Table of calculated band gap and effective electron mass for crystals that contain oxygen

Calculations with LDA in SIESTA 5.4.2 were carried out for 7 crystals that contain oxygen. The table gives the resulting band gap and effective electron mass. All calculations were performed on structures that had been relaxed beforehand with r2SCAN. The mean atomic mass listed in the table is not a result of the calculations but follows directly from the chemical formula.

<table>
<tr><th>crystal</th><th>structure</th><th>band gap (eV)</th><th>electron mass (mₑ)</th><th>mean atomic mass (u)</th></tr>
<tr><td>Ba2Sr2P2O</td><td>I4/mmm</td><td>0.6</td><td>0.19</td><td>75</td></tr>
<tr><td>K2TaNbO6</td><td>Fm-3m</td><td>1.6</td><td>0.37</td><td>45</td></tr>
<tr><td>Mg6CdO7</td><td>I4/mmm</td><td>1.5</td><td>0.41</td><td>26</td></tr>
<tr><td>Ba2Bi2O5</td><td>P2_1/c</td><td>1.9</td><td>0.58</td><td>86</td></tr>
<tr><td>SrCaC2O6</td><td>Pmc2_1</td><td>4.7</td><td>1.09</td><td>25</td></tr>
<tr><td>ZrHf2GeO8</td><td>P-42m</td><td>3.8</td><td>1.55</td><td>54</td></tr>
<tr><td>Sr2HfTiO6</td><td>Amm2</td><td>2.6</td><td>2.45</td><td>50</td></tr>
</table>

At the two ends of the range in band gap are Ba2Sr2P2O, with 0.6 eV, and SrCaC2O6, with 4.7 eV. A larger effective electron mass mostly goes together with a larger band gap in this table. One departure from the trend concerns Sr2HfTiO6 and SrCaC2O6. With an effective electron mass of 2.45 mₑ, Sr2HfTiO6 lies above SrCaC2O6 at 1.09 mₑ, but its band gap, 2.6 eV, is smaller than that of SrCaC2O6, 4.7 eV.